# Results for crystals that contain nitrogen: formation energy, Debye temperature, Poisson's ratio and minimum optical phonon frequency

For 17 crystals that contain nitrogen, the formation energy, Debye temperature, Poisson's ratio and minimum optical phonon frequency were calculated with MACE-MPA-0, using MACE 0.3.16. The values are collected below.

| crystal | formation energy (eV/atom) | elastic Debye temperature (K) | Poisson's ratio | min. optical phonon at Γ (cm⁻¹) |
|---|---|---|---|---|
| V3InN4 (Pm-3m) | -0.388 | 479.18 | 0.37 | -163.64 |
| Nb3InN4 (Pm-3m) | -0.461 | 399.27 | 0.41 | -151.60 |
| HfTa2NbN4 (P2/m) | -1.160 | 327.17 | 0.41 | -130.26 |
| Hf2TeN2 (Immm) | -1.507 | 262.26 | 0.31 | 28.59 |
| Zr3Sn3N8 (Imm2) | -0.571 | 418.88 | 0.33 | 29.27 |
| ScIn5N6 (Pmm2) | -0.223 | 358.30 | 0.32 | 58.69 |
| Ta2MoN3 (P3) | -0.793 | 353.11 | 0.37 | 67.29 |
| Al2Ga2SbN3 (Pm) | -0.563 | 361.05 | 0.27 | 67.76 |
| Hf5CN4 (R-3m) | -1.679 | 485.24 | 0.27 | 70.56 |
| Ge3N2O3 (Cmc2_1) | -0.892 | 525.71 | 0.30 | 74.26 |
| Sc2AlGa2N5 (R-3m) | -1.014 | 705.39 | 0.28 | 76.02 |
| Ti3Nb2C2N3 (R3m) | -1.173 | 758.76 | 0.27 | 77.37 |
| Zr4NbN5 (I4/mmm) | -1.591 | 572.01 | 0.31 | 80.06 |
| ZrHf3N4 (C2/m) | -1.806 | 479.19 | 0.29 | 88.65 |
| HfMoN2 (P-3m1) | -0.807 | 478.84 | 0.31 | 115.72 |
| ZrTaN2 (P-6m2) | -1.415 | 546.79 | 0.28 | 136.70 |
| Sc2N (I4_1/amd) | -1.306 | 609.99 | 0.22 | 171.42 |

As a tendency, the crystals with the higher minimum optical phonon frequencies are those with the lower Poisson's ratios, with some exceptions. This does not hold for HfMoN2 against Al2Ga2SbN3. With 115.72 cm⁻¹ its minimum optical phonon frequency is higher than the 67.76 cm⁻¹ of Al2Ga2SbN3, but its Poisson's ratio is higher: 0.31 compared with 0.27. A further case is Zr4NbN5 compared with Hf5CN4. Although Zr4NbN5 has the higher minimum optical phonon frequency of the two, at 80.06 cm⁻¹ against 70.56 cm⁻¹, it shows the higher Poisson's ratio, 0.31 against 0.27. Split by whether they contain indium, the crystals give mean minimum optical phonon frequencies of -85.52 cm⁻¹ (the 3 that do) and 68.10 cm⁻¹ (the rest). The minimum optical phonon frequency is highest for Sc2N (171.42 cm⁻¹) and lowest for V3InN4 (-163.64 cm⁻¹). Negative entries in the phonon table are the usual way of writing imaginary frequencies. An imaginary frequency means the structure, as given, is not stable.